Films that contain silver: calculated surface energy and mean nearest-neighbour distance

For each of 10 films that contain silver, the surface energy and mean nearest-neighbour distance were calculated using PET-OMAD-S as implemented in UPET, and the results are collected in the following table.

| crystal | crystal structure | film | surface energy (J/m²) | mean nearest-neighbour distance (Å) |
|---|---|---|---|---|
| Ag2O(111) | Pn-3m | 8.1 Å | 0.6 | 2.046 |
| ZnAl4Ag2Pd(010) | Amm2 | 5.9 Å | 1.0 | 2.528 |
| Cu3AgPt2(010) | Amm2 | 7.4 Å | 1.8 | 2.551 |
| Cu2AgPt(110) | Pmm2 | 6.6 Å | 1.4 | 2.574 |
| TiAg(100) | P4/nmm | 4.3 Å | 1.9 | 2.665 |
| AgAu2Sn(11-20) | P-6m2 | 8.3 Å | 0.6 | 2.725 |
| Li3Ag(0001) | P6_3/mmc | 7.0 Å | 0.6 | 2.766 |
| AgAu(101) | P4/mmm | 7.0 Å | 1.0 | 2.852 |
| MgAg3(111) | Cu3Au type | 9.4 Å | 1.0 | 2.854 |
| LaAgSb2(100) | P4/nmm | 4.4 Å | 0.8 | 2.874 |

We find no consistent trend linking the mean nearest-neighbour distance to the surface energy among the entries listed.